The electron mean free path at 300 K and density of states near the Fermi level shown below were not measured but calculated, with r2SCAN in the unnamed code, for 8 crystals that contain niobium. The values of mean atomic mass are not outcomes of the calculations but follow from the formula of each crystal.

```
crystal,mean atomic mass (u),electron mean free path at 300 K (nm),DOS within 0.2 eV of the Fermi level (states/eV per atom)
TaNb (CsCl type),136.93,2.85,1.41
Nb3Mo (Cmcm),93.67,4.57,1.00
Nb3In (P4/mmm),98.38,5.76,0.60
Zr2NbSi2 (P4/mbm),66.30,14.02,0.39
TaNb2Ge6 (C222),89.17,4.20,0.37
NbMoSi4 (C2/m),50.20,10.54,0.27
TiNbSi2Ge2 (F222),57.03,16.88,0.26
NbMoSi4 (P4/mmm),50.20,12.70,0.23
```

Reading down the column, we find that the electron mean free path at 300 K is longest for TiNbSi2Ge2, at 16.88 nm, and shortest for TaNb, at 2.85 nm. The mean atomic mass and the electron mean free path at 300 K generally move in opposite directions here: where the mean atomic mass is higher, the electron mean free path at 300 K is usually shorter. Not every pair follows the trend, however. Nb3In has a higher mean atomic mass than TaNb2Ge6, with 98.38 u compared with 89.17 u, but its electron mean free path at 300 K of 5.76 nm is longer than the 4.20 nm of TaNb2Ge6.